Table: Fermi velocity and density of states near the Fermi level of crystals that contain tin

The following table covers 6 crystals that contain tin. It shows their calculated Fermi velocity and density of states near the Fermi level, obtained with r2SCAN+rVV10 in VASP 6.6.1. Before these calculations, each structure had been relaxed with PBEsol. One column needs no calculation at all. The mean atomic mass comes straight from the chemical formula.

```
crystal  structure  mean Fermi velocity (×10⁵ m/s)  DOS within 0.2 eV of the Fermi level (states/eV per atom)  mean atomic mass (u)
SrGeSn       P-6m2                           7.349                                                      0.414                 92.99
CdRh2Sn    Heusler                           3.990                                                      0.569                109.23
TiGeSnC       P3m1                           2.887                                                      0.635                 62.80
ZrCo2Sn    Heusler                           5.218                                                      0.192                 81.95
TiNi2Sn    Heusler                           3.387                                                      0.602                 70.99
SiGeSn2         Cm                           9.833                                                      0.342                 84.53
```

TiGeSnC has the highest density of states near the Fermi level in the table, 0.635 states/eV per atom. At the other end, ZrCo2Sn has the lowest density of states near the Fermi level, 0.192 states/eV per atom. Compare the columns for density of states near the Fermi level and Fermi velocity. Where the density of states near the Fermi level is higher, the Fermi velocity is mostly lower. SrGeSn and ZrCo2Sn go against this tendency. SrGeSn has the higher density of states near the Fermi level of the two (0.414 states/eV per atom and 0.192 states/eV per atom), but its Fermi velocity of 7.349 ×10⁵ m/s is higher than that of ZrCo2Sn, which is 5.218 ×10⁵ m/s.